### Computed surface energy and mean nearest-neighbour distance for a set of films that contain tellurium

For 10 films that contain tellurium, the surface energy and mean nearest-neighbour distance were calculated with PET-MAD-S 1.6. The program used was UPET 0.3.1. The table below shows the results.

| crystal | crystal structure | film | surface energy (J/m²) | mean nearest-neighbour distance (Å) |
|---|---|---|---|---|
| Cd5Te2SeS2(11-20) | R3m | 4.3 Å | 0.258 | 2.55 |
| ZnTe(11-20) | wurtzite | 8.6 Å | 0.313 | 2.59 |
| ZnCdTe2(11-20) | P3m1 | 4.4 Å | 0.229 | 2.63 |
| PdTe2(10-10) | CdI2 type | 7.1 Å | 0.241 | 2.67 |
| Sn2Te5(010) | C2/m | 4.3 Å | 0.261 | 2.77 |
| Pb2TeS(11-20) | R-3m | 8.7 Å | 0.247 | 2.82 |
| Pb3TeSe2(010) | P2_1/m | 6.6 Å | 0.478 | 2.83 |
| Rb2NiTe2(010) | Immm | 8.2 Å | 0.404 | 2.90 |
| Sn4PbTe4Se(100) | I4mm | 4.5 Å | 0.173 | 2.92 |
| PbTe(110) | rock salt | 9.1 Å | 0.271 | 3.06 |

Of all crystals in the table, PbTe(110) has the largest mean nearest-neighbour distance and Cd5Te2SeS2(11-20) the smallest. In this table, the surface energy and the mean nearest-neighbour distance show no clear relation.